The table below lists the mean nearest-neighbour distance, maximum zone-centre phonon frequency without LO shift, minimum optical phonon frequency and Young's modulus of 10 crystals that contain oxygen, calculated with rigid-ion Morse in LAMMPS 22 Jul 2025.

```json
[
  {"crystal": "Zr2SiSnO8", "structure": "Cmm2", "mean nearest-neighbour distance (Å)": 1.9476, "max. phonon at Γ, no LO shift (cm⁻¹)": 970, "min. optical phonon at Γ (cm⁻¹)": 164.96, "Young's modulus (GPa)": 324},
  {"crystal": "Zr3GeO8", "structure": "P2/m", "mean nearest-neighbour distance (Å)": 2.0078, "max. phonon at Γ, no LO shift (cm⁻¹)": 944, "min. optical phonon at Γ (cm⁻¹)": -26.78, "Young's modulus (GPa)": 312},
  {"crystal": "SrCaZr2O6", "structure": "Imm2", "mean nearest-neighbour distance (Å)": 2.1612, "max. phonon at Γ, no LO shift (cm⁻¹)": 928, "min. optical phonon at Γ (cm⁻¹)": 72.21, "Young's modulus (GPa)": 228},
  {"crystal": "Sr2ZrSnO6", "structure": "C2/m", "mean nearest-neighbour distance (Å)": 2.1592, "max. phonon at Γ, no LO shift (cm⁻¹)": 899, "min. optical phonon at Γ (cm⁻¹)": 45.57, "Young's modulus (GPa)": 197},
  {"crystal": "Zr2Sn3O10", "structure": "Cmmm", "mean nearest-neighbour distance (Å)": 2.0558, "max. phonon at Γ, no LO shift (cm⁻¹)": 894, "min. optical phonon at Γ (cm⁻¹)": 85.69, "Young's modulus (GPa)": 298},
  {"crystal": "SrCaZr2O6", "structure": "Cmmm", "mean nearest-neighbour distance (Å)": 2.1854, "max. phonon at Γ, no LO shift (cm⁻¹)": 880, "min. optical phonon at Γ (cm⁻¹)": -45.34, "Young's modulus (GPa)": 248},
  {"crystal": "TiO2", "structure": "Pbca", "mean nearest-neighbour distance (Å)": 1.9155, "max. phonon at Γ, no LO shift (cm⁻¹)": 863, "min. optical phonon at Γ (cm⁻¹)": 149.12, "Young's modulus (GPa)": 281},
  {"crystal": "SrCaSn2O6", "structure": "Imm2", "mean nearest-neighbour distance (Å)": 2.1237, "max. phonon at Γ, no LO shift (cm⁻¹)": 850, "min. optical phonon at Γ (cm⁻¹)": 56.32, "Young's modulus (GPa)": 216},
  {"crystal": "BaCa2Ti3O9", "structure": "Cmmm", "mean nearest-neighbour distance (Å)": 2.0938, "max. phonon at Γ, no LO shift (cm⁻¹)": 794, "min. optical phonon at Γ (cm⁻¹)": 77.02, "Young's modulus (GPa)": 239},
  {"crystal": "Ba2SrSn3O9", "structure": "Cmmm", "mean nearest-neighbour distance (Å)": 2.2186, "max. phonon at Γ, no LO shift (cm⁻¹)": 758, "min. optical phonon at Γ (cm⁻¹)": 87.28, "Young's modulus (GPa)": 230}
]
```

Of all entries, Zr2SiSnO8 shows the highest Young's modulus and Sr2ZrSnO6 the lowest, with values of 324 GPa and 197 GPa. For most pairs of crystals, the one with the higher Young's modulus has the smaller mean nearest-neighbour distance. The trend does not hold for SrCaZr2O6 (Cmmm) and SrCaSn2O6. Although the Young's modulus of SrCaZr2O6 (Cmmm) is higher, at 248 GPa compared with 216 GPa, its mean nearest-neighbour distance is larger: 2.1854 Å against 2.1237 Å. Ba2SrSn3O9 and Sr2ZrSnO6 form a further exception: the higher Young's modulus belongs to Ba2SrSn3O9 (230 GPa compared with 197 GPa), yet its mean nearest-neighbour distance is larger (2.2186 Å compared with 2.1592 Å). A negative entry among the phonon frequencies marks an imaginary frequency. The corresponding structure cannot be stable in this arrangement. Calculations of this kind do not show whether all of these crystals can be made, and some of them exist only on paper.